## Crystals of space group Fm-3m: maximum atomic spin moments

This table covers 10 crystals of space group Fm-3m. The columns give maximum atomic spin moments, calculated with PBEsol in CP2K 2026.2. The crystal structures were relaxed beforehand with PBE, a different method. No calculation is needed for the mean atomic mass. The formula gives it.

| crystal | mean atomic mass (u) | max. spin moment of an atom (μB) |
|---|---|---|
| Sr2MgReO6 | 48.2 | 0.7 |
| Cs2TlNiF6 | 64.3 | 1.0 |
| Ba2NiMoO6 | 52.5 | 1.6 |
| Cs2VTlF6 | 63.5 | 2.1 |
| Ba2CoMoO6 | 52.6 | 2.7 |
| Cs3CoF6 | 57.2 | 3.2 |
| Ba2FeMoO6 | 52.2 | 3.9 |
| Cs2MnTlF6 | 63.9 | 3.9 |
| Cs2TlFeF6 | 64.0 | 4.3 |
| RbKMn2F6 | 34.8 | 4.8 |

RbKMn2F6 has the largest maximum atomic spin moment in the table, 4.8 μB. The smallest maximum atomic spin moment belongs to Sr2MgReO6, with 0.7 μB. The mean atomic mass and the maximum atomic spin moment show no clear relation in this table. Cs2VTlF6 and Cs2TlFeF6 almost match in mean atomic mass (63.5 u, 64.0 u). In maximum atomic spin moment they differ clearly (2.1 μB, 4.3 μB).